## Lattice parameter a, density and formation energy of crystals of space group P2_13 that contain platinum

In this section I turn to 10 crystals of space group P2_13 that contain platinum. Their lattice parameter a, density and formation energy, as listed below, come from calculations with r2SCAN that I carried out in VASP 6.6.1. The mean atomic mass is derived from the formula of each crystal and not from the calculations.

| crystal | a (Å) | density (g/cm³) | formation energy (eV/atom) | mean atomic mass (u) |
|---|---|---|---|---|
| BaPtPb | 7.280 | 9.291 | -0.7724 | 180 |
| BaPtSn | 7.148 | 8.204 | -0.9675 | 150 |
| BaPtGe | 6.790 | 8.593 | -1.0301 | 135 |
| PtSnSe | 6.321 | 10.330 | -0.6346 | 131 |
| PtSbAs | 6.259 | 10.613 | -0.5591 | 131 |
| BaPtSi | 6.677 | 8.045 | -1.0831 | 120 |
| CaPt | 5.589 | 8.946 | -0.7534 | 118 |
| AlPt | 4.878 | 12.711 | -1.1233 | 111 |
| MgPt | 5.040 | 11.386 | -0.7658 | 110 |
| LiPt | 4.732 | 12.664 | -0.4086 | 101 |

The lattice parameter a ranges from 4.732 Å for LiPt to 7.280 Å for BaPtPb. On the whole, crystals with a larger lattice parameter a also have a higher mean atomic mass, although the rule is not without exceptions. I note an exception in BaPtSi and PtSbAs. Although BaPtSi has a larger lattice parameter a (6.677 Å) than PtSbAs (6.259 Å), its mean atomic mass of 120 u is lower than the 131 u found for PtSbAs.